# Table: band gap and volume per atom, crystals of three elements

Calculated band gap and volume per atom for 15 crystals of three elements (mBEEF, VASP 6.6.1). The mean atomic mass needs no calculation beyond the formula.

| crystal | band gap (eV) | mean atomic mass (u) | volume per atom (Å³) |
|---|---|---|---|
| Sn4Se7S (R3m) | 0.94 | 88.31 | 27.163 |
| Sn2SeS3 (R-3m) | 1.34 | 68.76 | 24.920 |
| CdZnS2 (I-42d) | 2.28 | 60.48 | 22.603 |
| ScPdAs (half-Heusler) | 0.59 | 75.43 | 18.785 |
| YAgO2 (R-3m) | 2.91 | 57.19 | 16.670 |
| TiTaW2 (Heusler) | 0.00 | 149.12 | 15.854 |
| TiNbSi (P-62m) | 0.00 | 56.29 | 15.616 |
| Nb2V3Mo (R-3m) | 0.00 | 72.43 | 15.357 |
| GaAgO2 (R-3m) | 0.98 | 52.40 | 12.162 |
| SrTiO3 (cubic perovskite) | 2.33 | 36.70 | 12.020 |
| HfTaO4 (P-42_1m) | 0.00 | 70.57 | 12.018 |
| YVO4 (I4_1/a) | 3.14 | 33.97 | 11.983 |
| Ca2GeO4 (I4/mmm) | 3.86 | 30.97 | 11.842 |
| ZrSnO4 (I4_1/a) | 3.79 | 45.66 | 11.523 |
| HfSiO4 (I4_1/amd) | 5.99 | 45.10 | 10.634 |

Most crystals with a larger volume per atom have a higher mean atomic mass too, but the trend is not strict. Compare Sn2SeS3 with TiTaW2: Sn2SeS3 has the larger volume per atom (24.920 Å³ against 15.854 Å³) but the lower mean atomic mass (68.76 u against 149.12 u). TiTaW2 and TiNbSi have nearly the same volume per atom (15.854 Å³ and 15.616 Å³) but clearly different mean atomic masses (149.12 u and 56.29 u). The largest volume per atom in the table is that of Sn4Se7S (27.163 Å³), the smallest that of HfSiO4 (10.634 Å³).